### Calculated density of states near the Fermi level and mean nearest-neighbour distance of single layers

In this section we turn to 9 single layers, whose density of states near the Fermi level and mean nearest-neighbour distance were calculated with PBEsol using VASP and are set out in the table below.

| crystal | DOS within 0.2 eV of the Fermi level (states/eV per atom) | mean nearest-neighbour distance (Å) |
|---|---|---|
| Nb2PdS6 | 0.157 | 2.3898 |
| ReWSe2S2 | 0.452 | 2.4247 |
| Nb2Pt2Te3SeS4 | 0.576 | 2.4674 |
| Ta2PdSe2S4 | 0.162 | 2.4203 |
| HfPtTe2S2 | 0.317 | 2.5122 |
| Fe2AsCl | 0.469 | 2.4038 |
| HfTi2TeSe5 | 0.285 | 2.5737 |
| SbI2 | 0.449 | 3.2705 |
| ZrW3SeS7 | 0.430 | 2.4234 |

The density of states near the Fermi level and the mean nearest-neighbour distance of these crystals do not appear to be related in any clear way.